# Crystals of space group R-3m compared by band gaps

The following values of the band gaps refer to 6 crystals of space group R-3m and were obtained from PBE+D4 calculations performed with VASP 6.6.1. The crystal structures had been relaxed with PBEsol before these calculations were performed. The column giving the mean atomic mass follows from the formula and therefore carries no computational uncertainty.

| crystal | mean atomic mass (u) | band gap (eV) |
|---|---|---|
| KBiS2 | 78.0 | 1.498 |
| RbBiF4 | 61.7 | 4.740 |
| KNaI2 | 79.0 | 3.839 |
| GaInSb2 | 107.0 | 0.000 |
| Ca2BrN | 43.5 | 2.384 |
| BaGaAg2 | 105.7 | 0.000 |

A tendency can be seen for the mean atomic mass to be lower in those crystals whose band gap is larger. The tendency does not hold for RbBiF4 and Ca2BrN. With a band gap of 4.740 eV, RbBiF4 exceeds Ca2BrN (2.384 eV) in this respect, but its mean atomic mass of 61.7 u is higher than that of Ca2BrN, which is 43.5 u.